The table lists the density of states near the Fermi level, maximum atomic spin moment and work function of 9 films with (001) faces. All values were calculated with PBE in GPAW.

| crystal | crystal structure | film | DOS within 0.2 eV of the Fermi level (states/eV per atom) | max. spin moment of an atom (μB) | work function (eV) |
|---|---|---|---|---|---|
| GaMo4S8(001) | F-43m | 14.7 Å | 0.43 | 0.18 | 5.06 |
| Ni2Cu3(001) | Immm | 19.0 Å | 1.04 | 0.42 | 4.54 |
| Al3CoPt4(001) | – | 10 Å, Co at the surface | 0.61 | 1.94 | 4.90 |
| MnP(001) | Pnma | 5.9 Å | 0.81 | 2.35 | 5.04 |
| Fe3Ni2(001) | Immm | 13.3 Å | 0.93 | 2.65 | 4.42 |
| MnFe2Co2(001) | C2/m | 13.6 Å | 1.01 | 2.75 | 4.28 |
| Mn2SiGe(001) | P2_1 | 9.2 Å | 0.71 | 2.82 | 4.25 |
| Fe(001) | bcc | 18.5 Å | 1.07 | 2.91 | 3.90 |
| CrTe(001) | rock salt | 11.4 Å | 0.53 | 3.56 | 4.26 |

There is a tendency for the maximum atomic spin moment to decrease as the work function increases. MnP(001) and Ni2Cu3(001) go against this tendency. The work function of MnP(001) is larger (5.04 eV against 4.54 eV), yet its maximum atomic spin moment is larger (2.35 μB against 0.42 μB). With almost equal work functions (5.06 eV and 5.04 eV), GaMo4S8(001) and MnP(001) still differ in maximum atomic spin moment: 0.18 μB against 2.35 μB. The maximum atomic spin moment is largest for CrTe(001) and smallest for GaMo4S8(001).